## Films with (100) faces that contain oxygen: minimum direct gap, ionisation energy and electron affinity

This table gives calculated values of the minimum direct gap, ionisation energy and electron affinity for 10 films with (100) faces that contain oxygen, obtained with PBE in VASP 6.6.1.

| crystal | crystal structure | film | minimum direct gap (eV) | ionisation energy (eV) | electron affinity (eV) |
|---|---|---|---|---|---|
| SnSiO4(100) | Pmn2_1 | 9.0 Å | 0.328 | 6.338 | 6.0 |
| CdSnO3(100) | C2/m | 17.4 Å | 0.744 | 6.823 | 6.1 |
| ZnO(100) | P4_2/mnm | 8.4 Å | 1.109 | 5.628 | 4.5 |
| TiWO5(100) | Pmn2_1 | 9.5 Å | 1.603 | 6.583 | 5.4 |
| Ga2O3(100) | C2/m | 12.1 Å | 2.011 | 7.010 | 5.0 |
| TiO2(100) | P4_2/mnm | 7.0 Å | 2.041 | 7.763 | 5.7 |
| Ta2O5(100) | Pmmn | 9.7 Å | 2.316 | 6.135 | 3.8 |
| AlGaO3(100) | C2/m | 20.9 Å | 2.730 | 6.912 | 4.2 |
| LaVO4(100) | I4_1/amd | 7.5 Å | 3.312 | 6.974 | 3.9 |
| Al3GaO6(100) | – | 12 Å, Ga at the surface | 3.653 | 7.120 | 3.6 |

Sorted by minimum direct gap, the crystals fall roughly into the reverse order by electron affinity. A larger minimum direct gap usually comes with a smaller electron affinity. Compare TiO2(100) (minimum direct gap 2.041 eV, electron affinity 5.7 eV) with ZnO(100) (minimum direct gap 1.109 eV, electron affinity 4.5 eV). The minimum direct gap is larger for TiO2(100), but the electron affinity is larger, contrary to the tendency. The minimum direct gap is largest for Al3GaO6(100) (3.653 eV) and smallest for SnSiO4(100) (0.328 eV).